### Calculated density and volume per atom for crystals that contain nickel

For 12 crystals that contain nickel, the table gives the density and volume per atom as calculated with LDA in CP2K 2026.2. The mean atomic mass is not a result of the calculations. It follows directly from the formula.

```json
[
  {"crystal": "FeNiTe2", "structure": "P-3m1", "density (g/cm³)": 8.975, "volume per atom (Å³)": 17.10, "mean atomic mass (u)": 92.4},
  {"crystal": "NiHg", "structure": "CsCl type", "density (g/cm³)": 14.974, "volume per atom (Å³)": 14.38, "mean atomic mass (u)": 129.6},
  {"crystal": "CoNiGe4", "structure": "R-3m", "density (g/cm³)": 7.869, "volume per atom (Å³)": 14.36, "mean atomic mass (u)": 68.0},
  {"crystal": "Ni2AgSn", "structure": "Heusler", "density (g/cm³)": 10.387, "volume per atom (Å³)": 13.75, "mean atomic mass (u)": 86.0},
  {"crystal": "NiBBiN", "structure": "P4/nmm", "density (g/cm³)": 9.579, "volume per atom (Å³)": 12.68, "mean atomic mass (u)": 73.1},
  {"crystal": "Ni2CuSn", "structure": "F-43m", "density (g/cm³)": 9.948, "volume per atom (Å³)": 12.50, "mean atomic mass (u)": 74.9},
  {"crystal": "CoNiSi4", "structure": "C2/m", "density (g/cm³)": 5.165, "volume per atom (Å³)": 12.32, "mean atomic mass (u)": 38.3},
  {"crystal": "Ni3Sb", "structure": "Cu3Au type", "density (g/cm³)": 10.118, "volume per atom (Å³)": 12.22, "mean atomic mass (u)": 74.5},
  {"crystal": "Co3NiGe4", "structure": "R3", "density (g/cm³)": 9.331, "volume per atom (Å³)": 11.70, "mean atomic mass (u)": 65.8},
  {"crystal": "NiCu", "structure": "R-3m", "density (g/cm³)": 9.667, "volume per atom (Å³)": 10.50, "mean atomic mass (u)": 61.1},
  {"crystal": "CoNi3Si2", "structure": "P2_1/m", "density (g/cm³)": 7.869, "volume per atom (Å³)": 10.24, "mean atomic mass (u)": 48.5},
  {"crystal": "Ni4SiGeO8", "structure": "F-43m", "density (g/cm³)": 5.993, "volume per atom (Å³)": 9.17, "mean atomic mass (u)": 33.1}
]
```

At the top of the range of volume per atom is FeNiTe2 with 17.10 Å³. At the bottom is Ni4SiGeO8 with 9.17 Å³. A larger volume per atom mostly goes with a higher mean atomic mass in this table. CoNiGe4 goes against this tendency. Its volume per atom is larger than that of Ni2CuSn (14.36 Å³ against 12.50 Å³), yet its mean atomic mass, 68.0 u, is lower than the 74.9 u of Ni2CuSn. With almost equal volume per atom, 14.38 Å³ for NiHg and 14.36 Å³ for CoNiGe4, the two crystals still differ clearly in mean atomic mass, 129.6 u against 68.0 u. Averaged over the 3 crystals that contain silicon, the volume per atom is 10.58 Å³, compared with 13.24 Å³ for the rest.